For this entry we calculated the effective electron mass, band gap and effective hole mass of 11 crystals of three elements, using rSCAN as implemented in VASP 6.6.1. The crystal structures were relaxed beforehand with PBE+D3(BJ), not with the method used for these values. The mean atomic mass is not a calculated result. It follows directly from the formula.

```
crystal    structure  electron mass (mₑ)  band gap (eV)  hole mass (mₑ)  mean atomic mass (u)
BaSiN2           R3m                 0.3           1.11           1.727                    48
Sb3AsO6         P2_1                 1.1           3.27           1.387                    54
SiGeN2           R3m                 0.5           1.95           0.927                    32
B2PN            Cmm2                 0.4           0.78           0.479                    17
Al4Se3S         P3m1                 0.7           1.53           0.481                    47
PtSnS4          C2/m                 0.4           0.74           0.595                    74
Sb3As5O12         P1                 1.0           3.59           2.774                    47
GaInSe2       P6_3mc                 0.1           0.81           0.216                    86
SiPbN2           R3m                 0.4           1.30           0.550                    66
In2SeS         P-3m1                 0.1           0.98           0.259                    85
In4Se3S         P3m1                 0.1           0.77           0.206                    91
```

There is a rough trend in the table: a larger effective hole mass mostly comes with a larger effective electron mass. Take BaSiN2 (effective hole mass 1.727 mₑ, effective electron mass 0.3 mₑ) and Al4Se3S (effective hole mass 0.481 mₑ, effective electron mass 0.7 mₑ). The first has the larger effective hole mass, but its effective electron mass is smaller, which goes against the trend. The effective hole mass ranges from 0.206 mₑ for In4Se3S up to 2.774 mₑ for Sb3As5O12. The mean effective hole mass is 0.290 mₑ among the 4 crystals that contain selenium and 1.206 mₑ among the rest.